For 6 crystals of space group Pmmm the table gives linear thermal expansion coefficient at 300 K and minimum optical phonon frequency, each value calculated at the PBEsol level with VASP.

```
crystal,linear thermal expansion at 300 K (×10⁻⁶/K),min. optical phonon at Γ (cm⁻¹)
Si3GeO8,4.5,192
TaW2Mo,4.6,144
TiSi3O8,4.8,139
ZrTa3C4,5.5,93
TiTaW2,6.0,127
TiTaCu2,10.7,106
```

Of all the crystals here, the minimum optical phonon frequency is highest for Si3GeO8 (192 cm⁻¹) and lowest for ZrTa3C4 (93 cm⁻¹). If you sort by minimum optical phonon frequency, the linear thermal expansion coefficients at 300 K tend to drop as you go, so a higher minimum optical phonon frequency mostly goes with a smaller linear thermal expansion coefficient at 300 K. An exception is TiTaW2: its minimum optical phonon frequency is higher than that of ZrTa3C4 (127 cm⁻¹ against 93 cm⁻¹), yet its linear thermal expansion coefficient at 300 K is larger (6.0 ×10⁻⁶/K against 5.5 ×10⁻⁶/K).